**Table of minimum direct gap and effective hole mass for crystals that contain aluminium**

This table gives calculated minimum direct gap and effective hole mass for 8 crystals that contain aluminium. The method is MVS, and the calculations were done in VASP. The crystal structures were relaxed beforehand with r2SCAN. The mean atomic mass comes from the formula alone, not from the calculations.

| crystal | mean atomic mass (u) | minimum direct gap (eV) | hole mass (mₑ) |
|---|---|---|---|
| AlHgAsSe (R3m) | 95 | 1.69 | 0.295 |
| Al2Cu2TeS3 (C2) | 51 | 1.87 | 0.641 |
| AlGaAg2S4 (I-42m) | 55 | 2.07 | 0.642 |
| AlCdNO (Pmc2_1) | 42 | 2.20 | 1.079 |
| ZnAlAsSe (R3m) | 62 | 2.86 | 0.336 |
| Al2InAsP2 (P3m1) | 51 | 2.88 | 0.339 |
| CaAlNO (Pmc2_1) | 24 | 3.13 | 1.246 |
| ScAlO3 (R3c) | 24 | 5.54 | 1.125 |

The effective hole mass ranges from 0.295 mₑ for AlHgAsSe to 1.246 mₑ for CaAlNO. Crystals with a larger effective hole mass tend to have a lower mean atomic mass.

Not every crystal fits. AlGaAg2S4 has the larger effective hole mass (0.642 mₑ, against 0.339 mₑ for Al2InAsP2) but the higher mean atomic mass (55 u, against 51 u). Splitting the table helps here. The 3 crystals that contain oxygen have a mean effective hole mass of 1.150 mₑ, the others one of 0.451 mₑ.